The table gives calculated volume per atom and density for 9 crystals that contain tungsten. The calculations were done in CP2K 2026.2 at the optB88-vdW level.

<table>
<tr><th>crystal</th><th>structure</th><th>volume per atom (Å³)</th><th>density (g/cm³)</th></tr>
<tr><td>WS3</td><td>ReO3 type</td><td>25.736</td><td>4.517</td></tr>
<tr><td>W4Te5Se3</td><td>Pm</td><td>25.377</td><td>8.781</td></tr>
<tr><td>Ta4W5</td><td>P-3m1</td><td>16.831</td><td>18.011</td></tr>
<tr><td>TiW3</td><td>Ama2</td><td>16.302</td><td>15.264</td></tr>
<tr><td>WMo2</td><td>CdI2 type</td><td>16.020</td><td>12.983</td></tr>
<tr><td>W3Mo</td><td>Fm-3m</td><td>16.005</td><td>16.794</td></tr>
<tr><td>WMo3</td><td>P4/mmm</td><td>15.996</td><td>12.242</td></tr>
<tr><td>WMo2TeO12</td><td>Cm</td><td>14.446</td><td>4.995</td></tr>
<tr><td>WB</td><td>WC type</td><td>11.542</td><td>14.002</td></tr>
</table>

The volume per atom and the density do not seem to be connected in any clear way here. We use the relation that density equals mean atomic mass over volume per atom. If the mass is in u and the volume in Å³, the factor 1.6605 turns the result into g/cm³.